Calculations with r2SCAN in the unnamed plane-wave code provided the density, elastic constant C13 and elastic constant C44 of the 10 crystals of three elements in the table.

```
crystal   structure  density (g/cm³)  C13 (GPa)  C44 (GPa)
Co3Ni2Pt   I4_1/amd           11.700        194      164.8
Ta4NbP5       P-6m2           10.187        155      200.1
ZrNb3N4       P-6m2            8.069        151      170.7
ZrMoN          P3m1            7.913        140       85.3
Al4Ni3Ag     P4/mmm            6.370        136      109.6
YAl2N3        P-3m1            4.951         86      132.9
TiGa2Ag       P-6m2            7.493         78       64.0
WMoO6        P4/mmm            5.717         50       71.8
BaClF        P4/nmm            4.533         37       21.2
GeSnO2         P4mm            5.819          9       22.8
```

Crystals with a higher density tend to have a higher elastic constant C13, although not without exception. An exception is GeSnO2: its density is higher than that of YAl2N3 (5.819 g/cm³ against 4.951 g/cm³), yet its elastic constant C13 is lower (9 GPa against 86 GPa).